# Calculated values for crystals of space group P1 that contain fluorine: lattice parameter a and net spin moment per atom

For 8 crystals of space group P1 that contain fluorine, the lattice parameter a and net spin moment per atom were computed with VASP using PBE+U. The values are collected in the table below. The column for mean atomic mass stands apart from the others, being derived from the formula rather than calculated.

```
crystal	a (Å)	mean atomic mass (u)	net moment per atom (μB)
Co3Bi4O6F6	7.17	64	0.16
Cs4SrCo3F12	6.44	51	0.15
Cs4CaCo3F12	6.35	49	0.15
CsKCoF4	5.98	44	0.00
Hf2MnCu2F14	5.46	42	0.36
Fe3PdF8	5.25	35	0.00
KCaCoF6	5.35	28	0.44
NaLi3V2F12	5.11	21	0.11
```

The net spin moment per atom gives little indication of the lattice parameter a here.